Using SIESTA, the lattice parameter a and density of 9 crystals of space group I-4m2 that contain carbon were calculated with PBE. The results are tabulated below. Values of mean atomic mass are taken from the formula and were not calculated.

```
crystal	a (Å)	mean atomic mass (u)	density (g/cm³)
WMoC	4.3136	97	12.92
Ge2Sn3C	4.1493	86	5.55
TiWC	4.2660	81	10.34
CrMoC	4.1659	53	7.85
VMoC	4.2006	53	7.32
Ti2Mo2CN	4.2467	52	6.78
TiMoC	4.2690	52	6.61
Si5Ge3C2	3.6230	38	3.77
Si4SnC5	3.2030	29	4.13
```

Crystals with a larger lattice parameter a mostly have a higher density as well. Not all crystals follow this pattern. For TiMoC, the lattice parameter a is 4.2690 Å and thus larger than the 4.1659 Å of CrMoC, while the density of TiMoC (6.61 g/cm³) is lower than that of CrMoC (7.85 g/cm³). Of the listed crystals, WMoC has the largest lattice parameter a, at 4.3136 Å, and Si4SnC5 the smallest, at 3.2030 Å.